**Table of crystals that contain silicon: density of states near the Fermi level and formation energy**

With PBE in GPAW 26.7.0, the density of states near the Fermi level and formation energy were calculated for 10 crystals that contain silicon. The results are listed in the table.

```
crystal	DOS within 0.2 eV of the Fermi level (states/eV per atom)	formation energy (eV/atom)
W2Si3Ge (Amm2)	0.13	-0.2111
Si3C (P2_1/m)	0.16	0.6420
SiPb2 (Imm2)	0.21	0.3749
BaSiGe (R3m)	0.27	-0.3021
Ni2PtIrSi4 (Pm)	0.29	-0.5861
HfTiSi4 (F222)	0.35	-0.5037
NbSiC2 (R3m)	0.47	0.0980
SiPbBi2 (P3m1)	0.57	0.3109
HfTi2VSi4 (Pmmm)	0.61	-0.4175
HfVSiC (P4/mmm)	0.70	0.1749
```

The density of states near the Fermi level ranges from 0.13 states/eV per atom for W2Si3Ge to 0.70 states/eV per atom for HfVSiC. The density of states near the Fermi level and the formation energy are not related in any clear way here. Averaged over the 3 crystals that contain hafnium, the density of states near the Fermi level is 0.55 states/eV per atom. Averaged over the others, it is 0.30 states/eV per atom. The calculations leave open whether all of these crystals can be made. Some are known only on paper.